Manganese-doped crystals: change in volume per atom and distance to the site's neighbours

Below are the change in volume per atom and distance to the site's neighbours of 15 manganese-doped crystals. All values come from calculations with PET-OMat-S in UPET 0.3.1.

| crystal | crystal structure | defect | change in volume (%) | mean distance to neighbours (Å) |
|---|---|---|---|---|
| SiGe2 | Imm2 | Mn-doped, cell of 30 atoms | 0.541 | 2.440 |
| Li4TiNb3 | R-3m | Mn-doped, −1% biaxial strain in the (111) plane, cell of 32 atoms | 0.130 | 2.630 |
| Zr2TiN3 | P-3m1 | Mn-doped, cell of 24 atoms | 0.866 | 2.257 |
| NiMoP2 | P6_3/mmc | Mn-doped, cell of 32 atoms | -0.780 | 2.478 |
| FeSi | CsCl type | Mn-doped, cell of 32 atoms | 0.208 | 2.379 |
| Ti2NbMoSi4 | Pmm2 | Mn-doped, cell of 32 atoms | -0.780 | 2.642 |
| ZrTi2N3 | I4/mmm | Mn-doped, cell of 30 atoms | 0.328 | 2.246 |
| NbCrMo2N4 | P-6m2 | Mn-doped, cell of 32 atoms | 0.838 | 2.126 |
| WGe2 | I4/mmm | Mn-doped, cell of 27 atoms | -0.784 | 2.709 |
| CoSi2 | fluorite | Mn-doped, cell of 24 atoms | 0.953 | 2.348 |
| V3Co | Pm-3n | Mn-doped, cell of 32 atoms | 0.133 | 2.591 |
| Fe | bcc | Mn-doped, cell of 32 atoms | -0.292 | 2.444 |
| Mo3Te4 | R-3 | Mn-doped, cell of 28 atoms | -1.037 | 2.685 |
| Mg6InAg | P4/mmm | Mn-doped, cell of 32 atoms | -1.774 | 3.068 |
| Li4Co3OF8 | Cm | Mn-doped, cell of 48 atoms | 0.963 | 2.151 |

In general, a larger distance to the site's neighbours goes with a smaller change in volume per atom in this table. The tendency does not hold for Mn-doped Li4TiNb3 and Mn-doped NiMoP2. Of the two, Mn-doped Li4TiNb3 has the larger distance to the site's neighbours (2.630 Å against 2.478 Å), while its change in volume per atom is larger: 0.130 % against -0.780 %. The largest change in volume per atom in the table belongs to Mn-doped Li4Co3OF8 (0.963 %), the smallest to Mn-doped Mg6InAg (-1.774 %). On average, the change in volume per atom is 0.683 % for the 3 crystals that contain cobalt and -0.211 % for the rest.